The table below lists the Debye temperature, density and mean nearest-neighbour distance of 14 crystals that contain magnesium, as calculated with MACE-MPA-0 in MACE 0.3.16.

| crystal | elastic Debye temperature (K) | density (g/cm³) | mean nearest-neighbour distance (Å) |
|---|---|---|---|
| Mg2ZnCdW4O16 (C2) | 396 | 7.020 | 1.93 |
| MgAg6P4 (P-6m2) | 120 | 6.782 | 2.68 |
| Mg3Te2Se (I-4m2) | 209 | 3.557 | 2.71 |
| LiMg2Ag (Heusler) | 317 | 3.655 | 2.89 |
| Mg2Pb (antifluorite) | 182 | 5.141 | 2.99 |
| Mg7Hf (Fm-3m) | 296 | 3.195 | 3.18 |
| Mg4SiGeO8 (F-43m) | 785 | 3.811 | 1.84 |
| MgHf4Al6Au (C2/m) | 393 | 8.497 | 2.79 |
| MgNb2O6 (C2/m) | 447 | 4.347 | 1.90 |
| Mg2GeO4 (P-3m1) | 567 | 3.858 | 1.87 |
| MgZnCd2S4 (P3m1) | 251 | 3.839 | 2.45 |
| MgBe3O4 (Cm) | 880 | 2.865 | 1.69 |
| Mg3Zn2Se5 (Immm) | 329 | 4.917 | 2.70 |
| MgCr4CdSe8 (F-43m) | 242 | 5.093 | 2.57 |

The Debye temperature ranges from 120 K for MgAg6P4 to 880 K for MgBe3O4. The Debye temperature and the mean nearest-neighbour distance tend to move in opposite directions: where the Debye temperature is higher, the mean nearest-neighbour distance is mostly smaller. The tendency does not hold in every case. Compare Mg7Hf and MgAg6P4: the former has the higher Debye temperature (296 K against 120 K), but its mean nearest-neighbour distance is larger (3.18 Å against 2.68 Å). With Debye temperatures of 396 K and 393 K, Mg2ZnCdW4O16 and MgHf4Al6Au are almost alike in this respect, yet the mean nearest-neighbour distance is 1.93 Å for the one and 2.79 Å for the other.